Crystals with the spinel structure and their Poisson's ratio, elastic constant C11 and mean nearest-neighbour distance

For 14 crystals with the spinel structure, the table gives the Poisson's ratio, elastic constant C11 and mean nearest-neighbour distance. These values come from calculations with PBE, carried out in VASP.

```json
[
  {"crystal": "ZnAl2O4", "Poisson's ratio": 0.2758, "C11 (GPa)": 273.45, "mean nearest-neighbour distance (Å)": 1.9394},
  {"crystal": "Sc2ZnO4", "Poisson's ratio": 0.2857, "C11 (GPa)": 224.44, "mean nearest-neighbour distance (Å)": 2.0723},
  {"crystal": "Mg2SnO4", "Poisson's ratio": 0.2955, "C11 (GPa)": 193.70, "mean nearest-neighbour distance (Å)": 2.0251},
  {"crystal": "ZnGa2O4", "Poisson's ratio": 0.3011, "C11 (GPa)": 232.53, "mean nearest-neighbour distance (Å)": 2.0083},
  {"crystal": "ZnIn2O4", "Poisson's ratio": 0.3116, "C11 (GPa)": 194.70, "mean nearest-neighbour distance (Å)": 2.1003},
  {"crystal": "Mg2PbO4", "Poisson's ratio": 0.3184, "C11 (GPa)": 159.79, "mean nearest-neighbour distance (Å)": 2.1052},
  {"crystal": "CdAl2O4", "Poisson's ratio": 0.3266, "C11 (GPa)": 225.52, "mean nearest-neighbour distance (Å)": 1.9861},
  {"crystal": "Cr2CdSe4", "Poisson's ratio": 0.3317, "C11 (GPa)": 88.92, "mean nearest-neighbour distance (Å)": 2.5705},
  {"crystal": "Lu2HgS4", "Poisson's ratio": 0.3361, "C11 (GPa)": 85.07, "mean nearest-neighbour distance (Å)": 2.6224},
  {"crystal": "Ga2CdO4", "Poisson's ratio": 0.3430, "C11 (GPa)": 191.99, "mean nearest-neighbour distance (Å)": 2.0608},
  {"crystal": "In2CdO4", "Poisson's ratio": 0.3431, "C11 (GPa)": 165.18, "mean nearest-neighbour distance (Å)": 2.2191},
  {"crystal": "Li2CdCl4", "Poisson's ratio": 0.3459, "C11 (GPa)": 35.86, "mean nearest-neighbour distance (Å)": 2.5332},
  {"crystal": "In2CdSe4", "Poisson's ratio": 0.3561, "C11 (GPa)": 61.30, "mean nearest-neighbour distance (Å)": 2.7230},
  {"crystal": "Zn2SnO4", "Poisson's ratio": 0.3585, "C11 (GPa)": 181.97, "mean nearest-neighbour distance (Å)": 2.0409}
]
```

The highest elastic constant C11 in the table belongs to ZnAl2O4, at 273.45 GPa, and the lowest to Li2CdCl4, at 35.86 GPa. If we compare the mean nearest-neighbour distance with the elastic constant C11, the one generally rises as the other falls, though not in every case. One exception is ZnIn2O4 compared with Zn2SnO4. Although the mean nearest-neighbour distance of ZnIn2O4 is larger, at 2.1003 Å against 2.0409 Å, its elastic constant C11 of 194.70 GPa is higher than the 181.97 GPa of Zn2SnO4. Likewise, when we compare Sc2ZnO4 with Mg2SnO4, Sc2ZnO4 has the larger mean nearest-neighbour distance of the two, at 2.0723 Å versus 2.0251 Å, whereas its elastic constant C11, 224.44 GPa, is higher than that of Mg2SnO4, which is 193.70 GPa. Among the crystals, 10 contain oxygen. Their mean elastic constant C11 is 204.33 GPa, whereas that of the others is 67.79 GPa. The series ZnAl2O4 273.45 GPa, ZnGa2O4 232.53 GPa, ZnIn2O4 194.70 GPa replaces one element by the next one down its group, and the elastic constant C11 drops at every step.